Calculated change in volume per atom, substitution energy and density of states near the Fermi level are given for 15 point defects in crystals that contain nitrogen. The calculations were done with PBE in VASP.

```
crystal    crystal structure                      defect  change in volume (%)  substitution energy (eV)  DOS within 0.4 eV of the Fermi level (states/eV per atom)
Nb2W3C2N3              P-6m2   B-doped, cell of 40 atoms                   0.4                     0.229                                                       0.29
W3MoN4                    Cm   B-doped, cell of 24 atoms                   0.6                    −1.472                                                       0.49
ZrTi2N3                 Immm  Bi-doped, cell of 30 atoms                   4.6                     7.677                                                       0.40
Cu4SnN4                P-43m   C-doped, cell of 36 atoms                   0.1                     1.084                                                       0.72
Hf3TiN4                 R-3m   S-doped, cell of 32 atoms                   3.1                     3.073                                                       0.34
ZrHf2TiN4               P2/m   W-doped, cell of 32 atoms                   0.1                     3.316                                                       0.36
AlGaAsN                  R3m   S-doped, cell of 28 atoms                  −0.5                    −1.580                                                       0.10
HfTi2N3                P-3m1   O-doped, cell of 24 atoms                   0.3                    −1.376                                                       0.39
TaNb2CN2                P3m1  Zr-doped, cell of 24 atoms                   1.2                     0.257                                                       0.44
Ta5NbN3                   Cm   S-doped, cell of 27 atoms                   3.5                     3.444                                                       0.46
ZrMoN2                 P-6m2   O-doped, cell of 36 atoms                   1.2                    −1.511                                                       0.53
HfTiN2                  Cmmm   W-doped, cell of 24 atoms                   0.2                     3.447                                                       0.42
AlGaPN                   R3m  Si-doped, cell of 28 atoms                   0.1                     2.139                                                       0.18
In3AsPN                 P3m1   S-doped, cell of 24 atoms                   4.7                    −2.594                                                       0.10
MoN                   P6_3mc   W-doped, cell of 32 atoms                   0.1                     0.426                                                       0.41
```

For these crystals, the substitution energy cannot be told from the density of states near the Fermi level. No clear relation is found.

The defect energies are for neutral defects, with atoms exchanged with the pure elements.